For this sheet I ran r2SCAN calculations in VASP 6.6.1 on 11 magnesium-doped crystals. The table gives the resulting substitution energy and density of states near the Fermi level.

| crystal | crystal structure | defect | substitution energy (eV) | DOS within 0.4 eV of the Fermi level (states/eV per atom) |
|---|---|---|---|---|
| WN | WC type | Mg-doped, cell of 36 atoms | -3.48 | 0.5 |
| KNi2Se2 | I4/mmm | Mg-doped, cell of 25 atoms | -1.65 | 0.9 |
| Pd5GeSn | P4/mmm | Mg-doped, cell of 28 atoms | -0.20 | 0.2 |
| In | I4/mmm | Mg-doped, cell of 27 atoms | -0.16 | 0.4 |
| Na3In2Ag | Fd-3m | Mg-doped, cell of 24 atoms | 0.05 | 0.3 |
| ZnCu | CsCl type | Mg-doped, cell of 32 atoms | 0.08 | 0.2 |
| Al | I4/mmm | Mg-doped, cell of 36 atoms | 0.15 | 0.4 |
| Ru | hcp | Mg-doped, cell of 36 atoms | 0.75 | 0.8 |
| Sc2C | CdI2 type | Mg-doped, cell of 27 atoms | 0.94 | 0.7 |
| Sc4Ir7Si6 | Im-3m | Mg-doped, cell of 34 atoms | 1.76 | 0.4 |
| TiNbB2 | Amm2 | Mg-doped, cell of 28 atoms | 2.65 | 0.4 |

In this table I find no clear relation between the substitution energy and the density of states near the Fermi level. The substitution energy is highest for Mg-doped TiNbB2, with 2.65 eV, and lowest for Mg-doped WN, with -3.48 eV.